This table gathers calculated values of the density and mean nearest-neighbour distance for 9 crystals that contain titanium. All of them come from r2SCAN calculations run in VASP 6.6.1. Whether every crystal listed here can actually be made is not something these calculations reveal, and some are known only as hypothetical structures.

```
crystal            density (g/cm³)  mean nearest-neighbour distance (Å)
TiCl2 (fluorite)              3.20                               2.7145
TiRh (CsCl type)              8.45                               2.6798
Ti3Ta2Ru5 (P2/m)             11.21                               2.6755
TiGaNi (P-62m)                7.15                               2.4819
TiNi2RuSi8 (P2/m)             4.77                               2.3400
TiGeN2 (R-3m)                 5.63                               2.1670
ZrTiPb2O6 (Fm-3m)             8.14                               2.1543
La2TiSnO6 (R-3)               6.21                               2.1008
HfTiNbMoO8 (P2)               5.81                               1.9716
```

Looking at the mean nearest-neighbour distance column, TiCl2 stands at the top with 2.7145 Å, whereas HfTiNbMoO8, at 1.9716 Å, has the smallest mean nearest-neighbour distance of the table. The values for density and mean nearest-neighbour distance appear unrelated in this table.